**Films with (0001) faces: ionisation energy and electron affinity**

Ionisation energy and electron affinity of 6 films with (0001) faces, from WC calculations in SIESTA. The structures used had been relaxed with PBE.

| crystal | crystal structure | film | ionisation energy (eV) | electron affinity (eV) |
|---|---|---|---|---|
| Rb3As(0001) | P6_3/mmc | 10.9 Å | 0.840 | 0.71 |
| Si3N4(0001) | P6_3/m | 4.4 Å | 5.827 | 4.66 |
| AlGaO3(0001) | R-3 | 4.5 Å | 6.006 | 3.19 |
| Ge3N4(0001) | P6_3/m | 4.7 Å | 6.057 | 5.76 |
| GaInO3(0001) | R-3 | 19.1 Å | 6.169 | 4.72 |
| ZnSnO3(0001) | R-3 | 19.1 Å | 6.760 | 5.23 |

On the whole, the higher the ionisation energy, the larger the electron affinity. An exception is AlGaO3(0001): its ionisation energy is higher than that of Si3N4(0001) (6.006 eV against 5.827 eV), yet its electron affinity is smaller (3.19 eV against 4.66 eV). Ge3N4(0001) has the largest electron affinity (5.76 eV), and Rb3As(0001) has the smallest electron affinity (0.71 eV).